For this exercise we calculated the minimum direct gaps of 15 crystals of space group P3m1 with PBEsol+SOC, using GPAW 26.7.0, and collected the results in the table. The crystal structures had been relaxed with PBE before these calculations. The mean atomic mass in the table is not a result of the calculations. It follows from the formula alone.

```
crystal,mean atomic mass (u),minimum direct gap (eV)
CuAgCl2,60.6,0.2
GaInN2,53.1,0.2
InBN2,38.4,0.3
AlB2SbP2,38.7,0.7
YGaN2,46.7,1.0
HfSiC2,57.6,1.1
ZrSiC2,35.8,1.2
Si5Ge,35.5,1.3
TiSiC2,25.0,1.3
AlB2AsP2,30.9,1.4
ScGaN2,35.7,2.2
ScBN2,20.9,2.4
AlGa2B3N6,23.6,2.7
GaAlN2,31.2,2.7
AlBN2,16.5,4.7
```

In most cases, the crystal with the larger minimum direct gap has the lower mean atomic mass. HfSiC2 and InBN2 go against this. The minimum direct gap is larger for HfSiC2 (1.1 eV) than for InBN2 (0.3 eV), whereas the mean atomic mass of HfSiC2, 57.6 u, is higher than that of InBN2, 38.4 u. Averaged over the 5 crystals that contain aluminium, the minimum direct gap is 2.4 eV. For the remaining crystals the average is 1.1 eV. A clean trend appears in TiSiC2 1.3 eV, ZrSiC2 1.2 eV, HfSiC2 1.1 eV: with each step down the group, the minimum direct gap falls.